# Longitudinal speed of sound and elastic constant C12 of crystals of four elements from calculation

Calculations with PET-OMat-S in UPET supply the longitudinal speed of sound and elastic constant C12 of the 16 crystals of four elements gathered in the following table.

| crystal | longitudinal speed of sound (km/s) | C12 (GPa) |
|---|---|---|
| ZrTiNbN3 (P3m1) | 7.87 | 160.40 |
| Cr2WMoN4 (P3m1) | 7.39 | 149.39 |
| CoNi2RuSi8 (P4/mmm) | 6.62 | 139.54 |
| ZrHfAl4C5 (R3m) | 8.06 | 121.01 |
| Sr2VSbO6 (Fm-3m) | 6.48 | 120.35 |
| MgTi4CoO8 (F-43m) | 7.24 | 111.96 |
| Hf2CoCuGe2 (R3m) | 4.76 | 84.55 |
| Zn2AuPdGe2 (R3m) | 3.43 | 81.84 |
| ZrNbSiGe (R3m) | 5.47 | 78.24 |
| K2TiWO6 (P4/mmm) | 7.45 | 76.47 |
| ZnAl4As4Se (R3m) | 5.41 | 38.15 |
| MgSnPbS3 (P3m1) | 4.25 | 36.41 |
| In6Sb3As2P (P3m1) | 3.61 | 29.37 |
| MgZn2SeS2 (I-4m2) | 5.04 | 27.23 |
| Ge3TeSeS (P3m1) | 3.40 | 25.05 |
| SrLiGaP2 (I-4m2) | 4.85 | 7.67 |

- Between SrLiGaP2 and ZrTiNbN3 lies the full spread in elastic constant C12, from 7.67 GPa to 160.40 GPa.
- In general, a higher elastic constant C12 goes together with a higher longitudinal speed of sound, though not in every case.
- An exception appears with Zn2AuPdGe2 and MgZn2SeS2. Although Zn2AuPdGe2 has the higher elastic constant C12 (81.84 GPa against 27.23 GPa), its longitudinal speed of sound of 3.43 km/s is lower than the 5.04 km/s of MgZn2SeS2.
- For the 3 crystals that contain sulfur, the elastic constant C12 averages 29.56 GPa, whereas the other crystals average 92.23 GPa.

It should be kept in mind that calculations like these say nothing about whether each crystal can be made, and some are known only on paper.